We report calculated work function and density of states near the Fermi level for 8 films that contain silicon. Calculations used RPBE in SIESTA. All structures had been relaxed with LDA prior to these calculations.

| crystal | crystal structure | film | work function (eV) | DOS within 0.2 eV of the Fermi level (states/eV per atom) |
|---|---|---|---|---|
| NiIr2Si6(100) | Immm | 7.8 Å | 4.655 | 0.378 |
| Ni2SiGe(100) | P2_1 | 13.6 Å | 4.319 | 0.377 |
| TiTaSi4(010) | P2_1/m | 5.3 Å | 4.276 | 0.474 |
| NiPdSiGe(010) | Pmc2_1 | 11.8 Å | 3.965 | 0.412 |
| VSi2(001) | – | 10 Å, V at the surface | 3.958 | 0.772 |
| Ta2V3Si10(001) | – | 10 Å, Ta at the surface | 3.579 | 0.634 |
| Nb2V3Si10(001) | – | 10 Å, Nb at the surface | 3.396 | 0.634 |
| Hf2V3Si10(001) | – | 10 Å, Hf at the surface | 2.612 | 0.598 |

A higher density of states near the Fermi level is mostly accompanied by a smaller work function. VSi2(001) deviates from this trend: its density of states near the Fermi level (0.772 states/eV per atom) exceeds that of Hf2V3Si10(001) (0.598 states/eV per atom), yet its work function (3.958 eV) is larger than that of Hf2V3Si10(001) (2.612 eV). The highest density of states near the Fermi level is found for VSi2(001), the lowest density of states near the Fermi level for Ni2SiGe(100). Averaged over the 4 crystals that contain vanadium, the density of states near the Fermi level is 0.659 states/eV per atom. The other crystals average 0.410 states/eV per atom.